**Minimum direct gap and ionisation energy computed for a set of films that contain selenium**

The table below lists the minimum direct gap and ionisation energy of 18 films that contain selenium, all calculated with PBE in GPAW with local orbitals.

```
crystal           crystal structure                     film  minimum direct gap (eV)  ionisation energy (eV)
SnPb3Te3Se(110)              P4/mmm                   16.1 Å                     0.24                   4.056
SnPb2SeS2(11-20)               P3m1                    4.3 Å                     1.55                   4.459
PbSe(110)                 rock salt                    8.8 Å                     1.18                   4.505
BiSb3Te5Se(010)                  Cm                    6.4 Å                     0.24                   4.558
MgPbTeSe(11-20)                 R3m                    6.4 Å                     0.74                   4.603
GeSnSe2(11-20)                  R3m                    8.2 Å                     0.99                   4.680
Ga4TeSe5(010)                     –  12 Å, Te at the surface                     1.22                   4.946
CdPbTeSe(11-20)                 R3m                    8.7 Å                     1.88                   5.021
HgSe(110)               zinc blende                   11.1 Å                     0.34                   5.270
Ga4Se5S(010)                      –   12 Å, S at the surface                     1.27                   5.283
Zn4Te2SeS(010)                   Cm                    8.3 Å                     1.93                   5.518
CdHgSeS(11-20)                  R3m                    6.5 Å                     1.20                   5.601
HgCdSe2(11-20)                 P3m1                    6.6 Å                     1.38                   5.678
AlAgSeS(010)                     Cc                    8.3 Å                     1.89                   5.679
GeSe2(110)                    I-42d                   12.8 Å                     1.41                   5.729
In2Se3(110)                    Imm2                   11.6 Å                     1.31                   5.760
MgCdSeS(11-20)                 P3m1                    6.3 Å                     2.28                   6.036
Mg2SeS(11-20)                  P3m1                    6.2 Å                     2.92                   6.172
```

The minimum direct gap barely differs between PbSe(110) (1.18 eV) and CdHgSeS(11-20) (1.20 eV). The ionisation energy does: 4.505 eV against 5.601 eV. Where the minimum direct gap is larger, the ionisation energy is usually higher too. For SnPb2SeS2(11-20) and HgSe(110) the rule breaks down. The minimum direct gap is 1.55 eV for SnPb2SeS2(11-20) and 0.34 eV for HgSe(110), while the ionisation energy is 4.459 eV for SnPb2SeS2(11-20) and 5.270 eV for HgSe(110), so the ionisation energy of SnPb2SeS2(11-20) is lower. Split the table in two: the 7 crystals that contain sulfur average 1.86 eV in minimum direct gap, and the rest average 0.99 eV.